**Results for single layers that contain tellurium: work function and density of states near the Fermi level**

This table gives calculated values of the work function and density of states near the Fermi level for 12 single layers that contain tellurium. All calculations were carried out with PBE in SIESTA 5.4.2.

| crystal | work function (eV) | DOS within 0.2 eV of the Fermi level (states/eV per atom) |
|---|---|---|
| ReTe2 | 3.76 | 0.8 |
| CoSb2Te4 | 3.90 | 0.5 |
| ReWTe4 | 4.29 | 0.3 |
| Cd2TeSe | 4.74 | 0.2 |
| WSnTe4 | 4.78 | 0.5 |
| NbMoTe4 | 4.79 | 0.4 |
| HfMoTe2Se2 | 4.86 | 0.6 |
| HfMnPTe2 | 4.86 | 0.4 |
| GaSbTe3 | 4.96 | 0.4 |
| HfVTe4 | 5.02 | 0.6 |
| In4GeSnTe8 | 5.07 | 0.2 |
| SnTe2 | 5.11 | 0.5 |

Knowing the density of states near the Fermi level of a crystal in this table tells us little about its work function.